### Computed elastic constant C12, elastic constant C11 and maximum zone-centre phonon frequency without LO shift of crystals of space group R3m

Calculations with PET-OMAD-S, run in UPET 0.3.1, gave the elastic constant C12, elastic constant C11 and maximum zone-centre phonon frequency without LO shift of 17 crystals of space group R3m, which are listed in the table.

```
crystal      C12 (GPa)  C11 (GPa)  max. phonon at Γ, no LO shift (cm⁻¹)
GaB4P2N3           143      339.7                                  1112
Mg2BeHg2Te5         30       56.5                                   460
HfSiC2              94      285.1                                   771
MgGeSbP             70       22.0                                   347
Nb3VC2N2           175      455.3                                   655
Al4SbAs2P           43      112.9                                   417
Al3In2As5           41      106.0                                   365
HfCdAu2Sn2          82      132.1                                   154
Ga4InAs5            37      109.2                                   263
AlInB2N4           215      264.0                                  1193
Cd2TeSe             34       67.2                                   173
YSc2Al2N5          118      405.8                                   706
InCdAsS             41       91.3                                   269
VWCN               226      491.1                                   753
MgZnO2             102      207.3                                   535
GaBAs2              48      155.7                                   627
AgBS2               68       66.7                                   872
```

The elastic constant C12 and the maximum zone-centre phonon frequency without LO shift mostly rose together: crystals with a higher elastic constant C12 generally showed a higher maximum zone-centre phonon frequency without LO shift. Comparing HfCdAu2Sn2 with Mg2BeHg2Te5 went against the tendency: the elastic constant C12 of HfCdAu2Sn2 was higher (82 GPa against 30 GPa), yet its maximum zone-centre phonon frequency without LO shift was lower (154 cm⁻¹ against 460 cm⁻¹). We compared the 4 crystals that contain boron with the rest: their mean maximum zone-centre phonon frequency without LO shift was 951 cm⁻¹, compared with 451 cm⁻¹ for the others. The highest maximum zone-centre phonon frequency without LO shift in the table was found for AlInB2N4 (1193 cm⁻¹), the lowest maximum zone-centre phonon frequency without LO shift for HfCdAu2Sn2 (154 cm⁻¹).